Electron affinity and ionisation energy of films that contain germanium

To get a feel for how such data can be read, we start from a table of 8 films that contain germanium. Their electron affinity and ionisation energy were calculated with PBEsol in SIESTA. The structures used here were not relaxed with the same method but had been relaxed beforehand with PBE.

| crystal | crystal structure | film | electron affinity (eV) | ionisation energy (eV) |
|---|---|---|---|---|
| SiGe3(11-20) | R3m | 12.0 Å, H-capped | 3.5 | 4.3 |
| MgGeP2(110) | I-42d | 4.1 Å | 4.2 | 5.5 |
| PdRuGe2(100) | P2_1 | 4.9 Å | 4.5 | 4.6 |
| HfPtGe2(100) | Pmn2_1 | 3.9 Å | 4.0 | 4.1 |
| GeSnO4(010) | P2_1/c | 9.4 Å | 6.6 | 7.8 |
| Ge3N4(0001) | P6_3/m | 6.2 Å | 5.0 | 6.0 |
| GeSn(100) | Pmm2 | 11.0 Å, H-capped | 4.0 | 4.3 |
| Ge2Sn(11-20) | P3m1 | 8.6 Å, H-capped | 3.8 | 4.5 |

There is a clear trend between the electron affinity and the ionisation energy. On the whole, the crystals with a larger electron affinity also show a higher ionisation energy. We should not expect the rule to hold for every pair. For HfPtGe2(100) and SiGe3(11-20), the electron affinity values are 4.0 eV and 3.5 eV, so HfPtGe2(100) has the larger one, but the ionisation energy values are 4.1 eV and 4.3 eV, and the ionisation energy of HfPtGe2(100) is lower. Of all the crystals listed, GeSnO4(010) has the largest electron affinity (6.6 eV) and SiGe3(11-20) the smallest (3.5 eV).